The table lists the mean nearest-neighbour distance and density of 18 crystals of space group Cm, calculated with HSE06 in VASP.

| crystal | mean nearest-neighbour distance (Å) | density (g/cm³) |
|---|---|---|
| MgVPO6 | 1.64 | 3.08 |
| MgVSbO6 | 1.83 | 4.62 |
| Al2PN | 2.02 | 2.81 |
| Ga2PN | 2.06 | 4.99 |
| LaY2Sc3O9 | 2.13 | 5.12 |
| Ag2HgSiTe3O | 2.29 | 6.08 |
| Ga4Te2SeS3 | 2.37 | 4.37 |
| Al4GaAsP4 | 2.37 | 2.99 |
| GaAgHg2SeS3 | 2.41 | 6.34 |
| Ga4Te2Se3S | 2.42 | 4.64 |
| Al3Ga3Sb2As3P | 2.45 | 4.49 |
| Ge2Bi2S5 | 2.50 | 5.24 |
| Mg2TeS | 2.55 | 3.13 |
| Cd4SeS3 | 2.56 | 4.91 |
| Mg5TeSeS3 | 2.57 | 3.56 |
| InCdAgSe3 | 2.60 | 5.54 |
| Mg4Te3S | 2.63 | 3.48 |
| ZnInAgTe3 | 2.70 | 5.74 |

The mean nearest-neighbour distance ranges from 1.64 Å for MgVPO6 to 2.70 Å for ZnInAgTe3. The density does not follow the mean nearest-neighbour distance in any clear way for these crystals. A similar mean nearest-neighbour distance does not guarantee a similar density. GaAgHg2SeS3 (2.41 Å) and Ga4Te2Se3S (2.42 Å) are close in mean nearest-neighbour distance, yet their density is 6.34 g/cm³ and 4.64 g/cm³.